### Computed minimum direct gap and effective hole mass of selected crystals with the wurtzite structure

The table below lists the minimum direct gap and effective hole mass of 7 crystals with the wurtzite structure, as calculated with LDA (VWN) in FLEUR MaX-R8.1. The crystal structures had been relaxed with PBEsol before these calculations were performed.

| crystal | minimum direct gap (eV) | hole mass (mₑ) |
|---|---|---|
| GaN | 1.9 | 0.42 |
| MgTe | 2.3 | 0.43 |
| BeTe | 2.8 | 0.35 |
| BeSe | 4.0 | 0.44 |
| AlN | 4.2 | 0.67 |
| BeS | 5.0 | 0.57 |
| BeO | 7.6 | 1.04 |

The effective hole mass and the minimum direct gap tend to increase together: where the effective hole mass is larger, the minimum direct gap is mostly larger too. One departure from this pattern concerns GaN and BeTe. The effective hole mass of GaN is larger (0.42 mₑ against 0.35 mₑ), while its minimum direct gap is smaller (1.9 eV against 2.8 eV).